Listed below are the density, mean nearest-neighbour distance and formation energy of 9 crystals that contain ruthenium, as obtained from calculations at the r2SCAN level with VASP 6.6.1.

\begin{tabular}{lrrrr}
\hline
crystal & structure & density (g/cm³) & mean nearest-neighbour distance (Å) & formation energy (eV/atom) \\
\hline
TiRuWN3 & Pm & 10.17 & 2.0553 & -0.5709 \\
TiNi3Ru3Mo & P4mm & 10.04 & 2.5615 & -0.1836 \\
ZrRu2 & P6\_3/mmc & 9.91 & 2.6899 & -0.4119 \\
TiRuMo2CN & Imm2 & 8.51 & 2.0409 & -0.3580 \\
RuSi & P2\_13 & 8.22 & 2.3802 & -0.6539 \\
Al6NiRh2Ru3 & Cmmm & 7.74 & 2.5507 & -0.9034 \\
CoNiRu2Si4 & Cmmm & 7.67 & 2.4625 & -0.3542 \\
NiPd2RuSi4 & Pm & 7.36 & 2.3684 & -0.5423 \\
FeRuSi4 & Pmma & 5.60 & 2.3348 & -0.2865 \\
\hline
\end{tabular}

ZrRu2 shows the largest mean nearest-neighbour distance in the set, 2.6899 Å, while the smallest mean nearest-neighbour distance, 2.0409 Å, is found for TiRuMo2CN. Within this set, the density offers no reliable guide to the mean nearest-neighbour distance.